**Single layers that contain sulfur: calculated band gap, ionisation energy, electron affinity and mean nearest-neighbour distance**

The table below lists the band gap, ionisation energy, electron affinity and mean nearest-neighbour distance of 9 single layers that contain sulfur, calculated with revTPSS in VASP.

| crystal | band gap (eV) | ionisation energy (eV) | electron affinity (eV) | mean nearest-neighbour distance (Å) |
|---|---|---|---|---|
| PbS | 1.74 | 4.43 | 2.7 | 2.6817 |
| Pb8SeS7 | 1.67 | 4.42 | 2.7 | 2.6967 |
| Pb2SeS | 1.50 | 4.44 | 2.9 | 2.7422 |
| Pb8Se5S3 | 1.47 | 4.43 | 3.0 | 2.7580 |
| W2MoTe2Se2S2 | 1.54 | 5.10 | 3.6 | 2.4955 |
| W2MoSe2S4 | 1.78 | 5.58 | 3.8 | 2.4274 |
| WMoS4 | 1.82 | 5.83 | 4.0 | 2.4022 |
| Ge2Bi2S5 | 0.71 | 5.88 | 5.2 | 2.7204 |
| ZrSeS | 0.73 | 5.94 | 5.2 | 2.6084 |

By and large, electron affinity increases along with ionisation energy across these crystals. Compare Pb2SeS with Pb8Se5S3. The ionisation energy of Pb2SeS is higher (4.44 eV against 4.43 eV), yet its electron affinity (2.9 eV) is smaller than that of Pb8Se5S3 (3.0 eV). Mean electron affinity: 2.8 eV for the 4 crystals that contain lead, 4.4 eV for all others.